We look at the band gap, formation energy and mean nearest-neighbour distance of 6 crystals of space group I4mm that contain oxygen. The numbers are calculated, not measured. The method is rSCAN, and the program is VASP. Mean atomic mass needs no calculation of the crystal. The formula fixes it.

| crystal | band gap (eV) | mean atomic mass (u) | formation energy (eV/atom) | mean nearest-neighbour distance (Å) |
|---|---|---|---|---|
| BaSr3Sb2O | 1.091 | 94 | −1.8310 | 2.9229 |
| BaSr2CaSb2O | 1.210 | 87 | −1.7940 | 2.8282 |
| BaCa3Sb2O | 1.074 | 74 | −1.8617 | 2.7780 |
| TiSnPb2O6 | 2.903 | 68 | −2.1332 | 2.0723 |
| ZrTiPb2O6 | 2.535 | 65 | −2.6925 | 2.0428 |
| ZrTiGe2O6 | 1.833 | 38 | −2.3994 | 1.9485 |

The largest mean nearest-neighbour distance in the table is that of BaSr3Sb2O. The smallest is that of ZrTiGe2O6. Sorted by mean atomic mass, the crystals stand in exactly the same order as sorted by mean nearest-neighbour distance.